The entries in the table are the volume per atom and density of 17 crystals that contain sulfur, computed with SevenNet-0 in SevenNet.

| crystal | volume per atom (Å³) | density (g/cm³) |
|---|---|---|
| Li2Ga2SeS3 (C2) | 21.363 | 3.19 |
| NaSbS2 (C2/m) | 24.335 | 3.56 |
| ZrSnSe2S2 (P-4) | 32.957 | 3.63 |
| Mg3Zn2CdSe3S3 (P31m) | 24.330 | 3.69 |
| Sr2CeWS6 (P4/mmm) | 25.685 | 4.47 |
| La2ZrCuS6 (Fm-3m) | 22.044 | 4.71 |
| Tl2SnAs2S6 (P-3) | 27.049 | 4.85 |
| GaCuSeS (I2_12_12_1) | 20.743 | 4.89 |
| Zr2Sn2Te3SeS4 (Pm) | 28.116 | 4.97 |
| Cd4Se3S (P-43m) | 29.005 | 5.14 |
| CdSnS2 (P4/mmm) | 22.919 | 5.35 |
| Mo6SnS8 (R-3) | 18.958 | 5.55 |
| Lu2S3 (R-3c) | 23.894 | 6.20 |
| HfPbS3 (Pnma) | 24.988 | 6.40 |
| Hf2Te2SeS (C2/m) | 28.049 | 7.14 |
| ZnPt3S6 (Cmmm) | 18.728 | 7.47 |
| Pb4SeS3 (Imma) | 27.863 | 7.48 |

Of the crystals listed, Pb4SeS3 has the highest density, 7.48 g/cm³, and Li2Ga2SeS3 the lowest, 3.19 g/cm³. The volume per atom does not follow the density in any recognisable way here. Density follows directly from two quantities: the mean atomic mass and the volume per atom. Dividing the first, in u, by the second, in Å³, and multiplying by 1.6605 gives the density in g/cm³. In density, NaSbS2 and ZrSnSe2S2 hardly differ (3.56 g/cm³ against 3.63 g/cm³). In volume per atom, however, they are well apart, at 24.335 Å³ and 32.957 Å³.